# Crystals that contain vanadium, calculated Young's modulus, formation energy and transverse speed of sound

Set: 14 crystals that contain vanadium. Quantities: Young's modulus, formation energy and transverse speed of sound. Source: PET-OMat-S calculations in UPET.

```
crystal        structure  Young's modulus (GPa)  formation energy (eV/atom)  transverse speed of sound (km/s)
Ti2VC2N             I4mm                    435                      −1.037                              5.77
HfV7N8              P2/m                    337                      −1.119                              4.23
NbVCrN3            P-62c                    332                      −0.842                              4.43
Zr2HfVN4            C2/m                    324                      −1.588                              3.85
V8N5                Cmmm                    301                      −0.958                              4.38
Ta3VCr2C6             P3                    280                       0.045                              3.25
VRu                 Imma                    263                      −0.212                              3.28
VMn3Fe4Co4Si4      P-43m                    260                      −0.432                              3.70
NbV5CoRh            Pmm2                    235                      −0.185                              3.42
TiVW2N2             C222                    220                      −0.599                              2.67
VH2             fluorite                    197                      −0.232                              4.00
V2Zn5Pt             C222                    115                      −0.075                              2.19
V2Se5               Pbam                     65                      −0.287                              2.28
VInSnC              P3m1                     39                       0.677                              1.52
```

In most cases, where the formation energy is higher, the transverse speed of sound is lower. Not all pairs follow the trend. NbVCrN3 has a higher formation energy than Zr2HfVN4 (−0.842 eV/atom vs. −1.588 eV/atom). Its transverse speed of sound is higher, though: 4.43 km/s vs. 3.85 km/s. Of all entries, VInSnC shows the highest formation energy, 0.677 eV/atom. At the other end is Zr2HfVN4, with −1.588 eV/atom.